Using UPET with PET-OMat-S, the density, elastic constant C33 and elastic constant C12 were calculated for 8 crystals of space group R-3m that contain oxygen, and the results are gathered in the table. It is worth keeping in mind that such calculations say nothing about whether every one of these crystals can be made. Some are known only on paper.

<table>
<tr><th>crystal</th><th>density (g/cm³)</th><th>C33 (GPa)</th><th>C12 (GPa)</th></tr>
<tr><td>Na2MgMn3O8</td><td>3.78</td><td>196.1</td><td>70.42</td></tr>
<tr><td>Li3Fe3PdO8</td><td>4.58</td><td>140.8</td><td>76.68</td></tr>
<tr><td>BaMnO2</td><td>5.79</td><td>179.9</td><td>97.88</td></tr>
<tr><td>Li3PdRu3O8</td><td>5.96</td><td>131.2</td><td>114.65</td></tr>
<tr><td>InAgO2</td><td>6.87</td><td>268.0</td><td>62.03</td></tr>
<tr><td>ScAuO2</td><td>8.01</td><td>331.2</td><td>59.11</td></tr>
<tr><td>PtSnO2</td><td>9.49</td><td>278.2</td><td>82.92</td></tr>
<tr><td>AlGaAu2O4</td><td>9.61</td><td>416.9</td><td>86.88</td></tr>
</table>

- There is a general trend for the elastic constant C33 to be higher where the density is higher.
- Not every crystal follows this pattern. Compare Li3PdRu3O8 and Na2MgMn3O8, whose density values are 5.96 g/cm³ and 3.78 g/cm³, respectively. Although the density of Li3PdRu3O8 is higher, its elastic constant C33 (131.2 GPa) is lower than that of Na2MgMn3O8 (196.1 GPa).
- Compare PtSnO2 (density 9.49 g/cm³, elastic constant C33 278.2 GPa) with AlGaAu2O4 (density 9.61 g/cm³, elastic constant C33 416.9 GPa): nearly equal in density, yet clearly apart in elastic constant C33.